So we have 7 crystals of space group R-3m that contain platinum. For each, the table shows the net spin moment per atom, volume per atom and density, calculated with PBEsol. The code was SIESTA.

| crystal | net moment per atom (μB) | volume per atom (Å³) | density (g/cm³) |
|---|---|---|---|
| Li3Fe3PtO8 | 0.94 | 9.89 | 5.722 |
| CoCu4Pt | 0.28 | 14.32 | 9.825 |
| Ni3Pt | 0.58 | 11.88 | 12.968 |
| FePt | 1.60 | 13.55 | 15.376 |
| CoPt | 1.07 | 13.07 | 16.137 |
| NiPt | 0.51 | 12.99 | 16.218 |
| FePt3 | 0.90 | 14.34 | 18.559 |

Sort by the net spin moment per atom and look at the volume per atom. It jumps around. No clear relation. Which crystal has the largest net spin moment per atom? That's FePt, at 1.60 μB. The smallest belongs to CoCu4Pt, at 0.28 μB.